Calculated mean nearest-neighbour distance and electron affinity for films with (11-20) faces that contain arsenic

For 9 films with (11-20) faces that contain arsenic, we calculated the mean nearest-neighbour distance and electron affinity with PBEsol, using GPAW 26.7.0. The results are given below.

| crystal | crystal structure | film | mean nearest-neighbour distance (Å) | electron affinity (eV) |
|---|---|---|---|---|
| AlCdAsSe(11-20) | R3m | 8.2 Å | 2.4612 | 3.960 |
| ScAlIn2As4(11-20) | P3m1 | 8.4 Å | 2.5377 | 3.993 |
| GaInBAs3(11-20) | P3m1 | 7.8 Å | 2.2838 | 4.273 |
| In2SbAs(11-20) | P3m1 | 4.4 Å | 2.6332 | 3.656 |
| AlInAsP(11-20) | R3m | 4.1 Å | 2.3922 | 3.731 |
| Ga2SbAs(11-20) | R3m | 4.2 Å | 2.4704 | 3.843 |
| B2SbAs(11-20) | R3m | 3.5 Å | 2.0309 | 4.173 |
| Al2BiAs(11-20) | R3m | 4.2 Å | 2.4907 | 3.631 |
| BaSrZnAs2(11-20) | P3m1 | 6.6 Å | 2.7247 | 2.867 |

Of the crystals in the table, GaInBAs3(11-20) has the largest electron affinity (4.273 eV) and BaSrZnAs2(11-20) the smallest electron affinity (2.867 eV). Crystals with a larger electron affinity tend to have a smaller mean nearest-neighbour distance. ScAlIn2As4(11-20) departs from this trend. Its electron affinity is larger than that of AlInAsP(11-20) (3.993 eV against 3.731 eV), yet its mean nearest-neighbour distance is larger (2.5377 Å against 2.3922 Å).